**Calculated Young's modulus, longitudinal speed of sound and Poisson's ratio of crystals of three elements**

The table lists the Young's modulus, longitudinal speed of sound and Poisson's ratio of 10 crystals of three elements, calculated with PET-OMAD-S in UPET 0.3.1.

| crystal | structure | Young's modulus (GPa) | longitudinal speed of sound (km/s) | Poisson's ratio |
|---|---|---|---|---|
| LiAlSi | half-Heusler | 121.83 | 8.2 | 0.20 |
| B4Sb3P | P-43m | 179.36 | 6.1 | 0.24 |
| ZrNbC2 | P4/mmm | 383.31 | 7.9 | 0.24 |
| Ga2SbP | I-42d | 93.16 | 4.7 | 0.25 |
| ZrPtSi2 | Pmc2_1 | 156.92 | 5.1 | 0.32 |
| Y2AgAu | Heusler | 82.10 | 3.7 | 0.33 |
| Pd4Te5Se3 | P3m1 | 64.36 | 3.5 | 0.35 |
| Al2NiCu | Heusler | 125.19 | 5.8 | 0.35 |
| HgCdSe2 | P-4m2 | 40.29 | 3.2 | 0.37 |
| InTlPt | half-Heusler | 53.36 | 3.0 | 0.40 |

The longitudinal speed of sound and the Young's modulus tend to rise together: where the longitudinal speed of sound is higher, the Young's modulus is usually higher. An exception appears with LiAlSi, whose longitudinal speed of sound of 8.2 km/s exceeds that of B4Sb3P (6.1 km/s). Its Young's modulus, 121.83 GPa, is nevertheless lower than that of B4Sb3P, 179.36 GPa. Of all entries, ZrNbC2 reaches the highest Young's modulus with 383.31 GPa, while HgCdSe2 stays at 40.29 GPa, the lowest value listed.